Crystals of space group C2/m that contain nitrogen: Young's modulus, density of states near the Fermi level and bulk modulus

Below are 6 crystals of space group C2/m that contain nitrogen with their Young's modulus, density of states near the Fermi level and bulk modulus, all calculated with PBEsol using the unnamed plane-wave code.

| crystal | Young's modulus (GPa) | DOS within 0.2 eV of the Fermi level (states/eV per atom) | bulk modulus (GPa) |
|---|---|---|---|
| TiTa2Nb2N5 | 396 | 0.4 | 330.60 |
| TiNbCN | 482 | 0.4 | 301.33 |
| ZrHf2TiN4 | 416 | 0.4 | 273.08 |
| Ti4MoN5 | 445 | 0.4 | 309.63 |
| Hf2V2CN3 | 398 | 0.5 | 270.73 |
| Hf6Al2CN | 254 | 0.5 | 155.19 |

Where the bulk modulus is higher, the density of states near the Fermi level tends to be lower. At 330.60 GPa, the bulk modulus of TiTa2Nb2N5 is the highest. At 155.19 GPa, that of Hf6Al2CN is the lowest. With almost equal bulk modulus, 273.08 GPa for ZrHf2TiN4 and 270.73 GPa for Hf2V2CN3, the two still differ clearly in density of states near the Fermi level, 0.4 states/eV per atom against 0.5 states/eV per atom.